Crystals that contain silicon: calculated elastic constant C13 and bulk modulus

The values in the table below are the elastic constant C13 and bulk modulus of 11 crystals that contain silicon, calculated with PBEsol using VASP.

<table>
<tr><th>crystal</th><th>C13 (GPa)</th><th>bulk modulus (GPa)</th></tr>
<tr><td>SrSi2 (R-3m)</td><td>23.1</td><td>60.29</td></tr>
<tr><td>Si5Sn3 (P-4m2)</td><td>47.6</td><td>67.86</td></tr>
<tr><td>Si2GeC3 (P3m1)</td><td>59.0</td><td>209.28</td></tr>
<tr><td>SiSn (NiAs type)</td><td>61.8</td><td>69.85</td></tr>
<tr><td>MgHfSi (P6_3/mmc)</td><td>68.8</td><td>108.09</td></tr>
<tr><td>ZrSiCN (P4/mmm)</td><td>80.6</td><td>219.45</td></tr>
<tr><td>MgSiO3 (R3c)</td><td>117.1</td><td>233.38</td></tr>
<tr><td>Zr2Si3GeN8 (R3m)</td><td>133.4</td><td>211.48</td></tr>
<tr><td>Co3PdSi3Ge (R3)</td><td>147.1</td><td>204.75</td></tr>
<tr><td>SiO2 (P4_2/mnm)</td><td>184.8</td><td>293.94</td></tr>
<tr><td>CoNiSi2 (P4/mmm)</td><td>195.8</td><td>216.20</td></tr>
</table>

No crystal in the table has a bulk modulus above that of SiO2, which is 293.94 GPa, or below that of SrSi2, which is 60.29 GPa. The bulk modulus follows the elastic constant C13 fairly well, in the sense that crystals whose elastic constant C13 is higher mostly have a higher bulk modulus too. Not every pair fits, though. Co3PdSi3Ge has an elastic constant C13 of 147.1 GPa and ZrSiCN one of 80.6 GPa, so Co3PdSi3Ge is the one with the higher elastic constant C13, and still its bulk modulus of 204.75 GPa is lower than the 219.45 GPa of ZrSiCN.